### Computed density of states near the Fermi level, distance to the site's neighbours and change in volume per atom of selected point defects in crystals that contain tin

For 9 point defects in crystals that contain tin, the density of states near the Fermi level, distance to the site's neighbours and change in volume per atom were calculated with LDA using CP2K 2026.2, and the results are given below.

| crystal | crystal structure | defect | DOS within 0.4 eV of the Fermi level (states/eV per atom) | mean distance to neighbours (Å) | change in volume (%) |
|---|---|---|---|---|---|
| SiGeSn | P3m1 | 25% Ga | 0.18 | 2.45 | −3.37 |
| Si5Sn3 | P3m1 | 20% P | 0.24 | 2.43 | −0.33 |
| Si2GeSnC2 | P3m1 | N-doped, cell of 24 atoms | 0.10 | 2.16 | 1.08 |
| Ge4Sn | R3m | As-doped, cell of 30 atoms | 0.13 | 2.47 | −0.64 |
| GeSn | Pmma | 25% In | 0.16 | 2.69 | −0.72 |
| Zr4Ge3Sn | P3m1 | 8.33% Sb, +2.4% biaxial strain in the (0001) plane | 0.76 | 2.83 | 0.73 |
| Si3Ge3Sn2 | R3m | 16.7% Ga | 0.12 | 2.55 | −0.09 |
| SiGe2Sn | R3m | 25% C | 0.09 | 2.21 | −13.22 |
| Ge3Sn2 | Cm | 12.5% In | 0.12 | 2.70 | −0.29 |

The largest change in volume per atom belongs to N-doped Si2GeSnC2, at 1.08 %, while SiGe2Sn with 25% C has the smallest, at −13.22 %. No clear connection between the change in volume per atom and the distance to the site's neighbours can be seen in this table.